Each of the 17 crystals of space group P4/mmm that contain oxygen in this table comes with its Poisson's ratio and elastic constant C11, as calculated with PET-OMat-S in UPET 0.3.1.

```
crystal    Poisson's ratio  C11 (GPa)
CrW2O9               0.218      490.8
K2NbSbO6             0.211      345.8
K2WSnO6              0.224      338.7
Sr2TaFeO6            0.249      322.0
NaVSO2               0.236      318.9
BaZrAl2O6            0.242      297.7
BaSrZr2O6            0.251      294.8
Ba2TaRuO6            0.266      292.4
Ca2TiCoO6            0.260      280.8
Sr2VAlO6             0.234      280.3
Ca2TiRuO6            0.303      275.1
BaHfTi2O6            0.420      269.7
CdSnSeO2             0.281      263.6
Ca2TiNiO6            0.241      254.1
Ba2TaSbO6            0.281      253.4
MgCoO2               0.332      220.4
SrZnO2               0.284      194.6
```

Crystals with a higher Poisson's ratio tend to have a lower elastic constant C11, though not in every case. Not every crystal fits. Ba2TaRuO6 has a Poisson's ratio of 0.266 and Ca2TiNiO6 one of 0.241, so the Poisson's ratio of Ba2TaRuO6 is higher. Yet the elastic constant C11 of Ba2TaRuO6 is higher: 292.4 GPa against 254.1 GPa. The same thing happens with Sr2TaFeO6 and Sr2VAlO6. With 0.249, Sr2TaFeO6 has the higher Poisson's ratio of the two (Sr2VAlO6 has 0.234), and still its elastic constant C11 is higher, at 322.0 GPa against 280.3 GPa for Sr2VAlO6. No crystal in the table exceeds the elastic constant C11 of CrW2O9, at 490.8 GPa, and none falls below that of SrZnO2, at 194.6 GPa.